For 7 crystals that contain titanium, the density of states near the Fermi level and formation energy were calculated with PBEsol using VASP, and the results are given below.

```
crystal    structure  DOS within 0.2 eV of the Fermi level (states/eV per atom)  formation energy (eV/atom)
TiGaO3           R-3                                                      0.586                      -2.424
BaTiTeO2        I4mm                                                      0.301                      -2.176
Ti6AlInC2     P4/mmm                                                      0.616                      -0.638
TiCoSi4         Amm2                                                      0.559                      -0.385
TiNi4W          C2/m                                                      0.614                      -0.278
Ti2AlCu       P2_1/m                                                      0.747                      -0.205
ScTi6W         P-6m2                                                      1.308                       0.109
```

At 1.308 states/eV per atom, ScTi6W showed the highest density of states near the Fermi level of the table. BaTiTeO2 showed the lowest density of states near the Fermi level, at 0.301 states/eV per atom. Crystals with a higher density of states near the Fermi level mostly had a higher formation energy as well. Against this tendency, the formation energy of TiGaO3 (-2.424 eV/atom) was lower than that of BaTiTeO2 (-2.176 eV/atom), even though its density of states near the Fermi level was higher (0.586 states/eV per atom against 0.301 states/eV per atom).